The table gives defect formation energy, outward shift of the neighbours and maximum shift of a host atom of 7 point defects in crystals that contain chlorine. These are calculated values, obtained with MACE-MPA-0+D3(BJ) in MACE.

```
crystal   crystal structure                                       defect  defect formation energy (eV)  mean outward shift of neighbours (Å)  max. shift of a host atom (Å)
K4NaCl5                I4/m                  K vacancy, cell of 29 atoms                          3.73                                 0.128                            0.2
NaClO4                 Cmcm                 Cl vacancy, cell of 35 atoms                          1.56                                −0.176                            1.1
Na3BrCl2             I4/mmm                 Cl vacancy, cell of 29 atoms                          3.99                                 0.160                            0.2
Cd2PCl                  R3m           Cl-on-P antisite, cell of 28 atoms                         −2.21                                 0.059                            0.7
Na2CdCl4               Pbam                 Na vacancy, cell of 27 atoms                          4.00                                 0.100                            0.3
KLaCl4                 R-3m  Cl vacancy (10-fold site), cell of 23 atoms                          3.60                                −0.128                            0.5
Zn3CdCl8               R-3m          Cd-on-Zn antisite, cell of 24 atoms                          0.02                                 0.129                            0.1
```

In most cases, a larger maximum shift of a host atom goes with a smaller outward shift of the neighbours. An exception: the Cl vacancy in Na3BrCl2 has a larger maximum shift of a host atom than the Cd-on-Zn antisite in Zn3CdCl8 (0.2 Å, 0.1 Å), but a larger outward shift of the neighbours (0.160 Å, 0.129 Å). The outward shift of the neighbours of the Cl vacancy in Na3BrCl2 is the largest in the set (0.160 Å). The outward shift of the neighbours of the Cl vacancy in NaClO4 is the smallest (−0.176 Å).